# Table of volume per atom and net spin moment per atom for crystals that contain germanium

For 7 crystals that contain germanium we calculated the volume per atom and net spin moment per atom with PBEsol, using GPAW 26.7.0, and the results are collected in the following table.

| crystal | structure | volume per atom (Å³) | net moment per atom (μB) |
|---|---|---|---|
| Mn3Ge | Cu3Au type | 11.7 | 1.25 |
| Fe4Co2SiGe | P-4m2 | 11.0 | 1.24 |
| Fe2Ge | P6_3/mmc | 11.8 | 1.17 |
| CaMn2Ge2 | I4/mmm | 16.8 | 0.82 |
| LaFeGe | P-62m | 20.7 | 0.81 |
| CrGe2Se3 | Immm | 20.2 | 0.67 |
| GaCo4Ge3 | R3 | 12.0 | 0.13 |

On the whole, the net spin moment per atom goes down as the volume per atom goes up: where the volume per atom is larger, the net spin moment per atom tends to be smaller. Not every pair fits. LaFeGe has a volume per atom of 20.7 Å³ and GaCo4Ge3 one of 12.0 Å³, so the volume per atom of LaFeGe is larger, but the net spin moment per atom of LaFeGe is larger: 0.81 μB, compared with 0.13 μB for GaCo4Ge3.